Here are 8 point defects in crystals that contain tungsten, with their outward shift of the neighbours and defect formation energy as calculated with SevenNet-l3i5 using SevenNet 0.13.0.

| crystal | crystal structure | defect | mean outward shift of neighbours (Å) | defect formation energy (eV) |
|---|---|---|---|---|
| W2MoSi6 | C222 | W vacancy, cell of 35 atoms | -0.01 | 2.03 |
| CrW2MoN4 | Cm | W vacancy (site 2 of 2), cell of 23 atoms | 0.06 | -0.29 |
| WSiGe | I4mm | Si-on-Ge antisite, cell of 27 atoms | -0.01 | -0.59 |
| WMo3 | P4/mmm | W-on-Mo antisite (next to 8 Mo), cell of 32 atoms | 0.01 | 0.10 |
| TiCuW | P3m1 | Ti-on-W antisite, cell of 27 atoms | 0.01 | -0.22 |
| W2Mo3N5 | P-6m2 | N vacancy (next to 6 Mo), cell of 39 atoms | -0.06 | 1.52 |
| HfWN2 | P-6 | W-on-Hf antisite (6-fold site), cell of 36 atoms | -0.06 | 2.85 |
| CrWMo2N4 | P-3m1 | N vacancy (next to 3 Cr and 3 Mo), cell of 31 atoms | -0.04 | 1.85 |

Where the defect formation energy is higher, the outward shift of the neighbours is mostly smaller. The tendency has exceptions, among them the W vacancy in W2MoSi6 and the N vacancy in W2Mo3N5. Although the defect formation energy of the W vacancy in W2MoSi6 is higher, at 2.03 eV against 1.52 eV, its outward shift of the neighbours is larger: -0.01 Å against -0.06 Å. The W-on-Hf antisite in HfWN2 tops the list for defect formation energy with 2.85 eV, while the Si-on-Ge antisite in WSiGe comes last with -0.59 eV. On average, the defect formation energy comes to 1.48 eV for the 4 crystals that contain nitrogen, and to 0.33 eV for the rest.

Each defect is neutral, and its energy assumes that atoms are exchanged with the pure elements.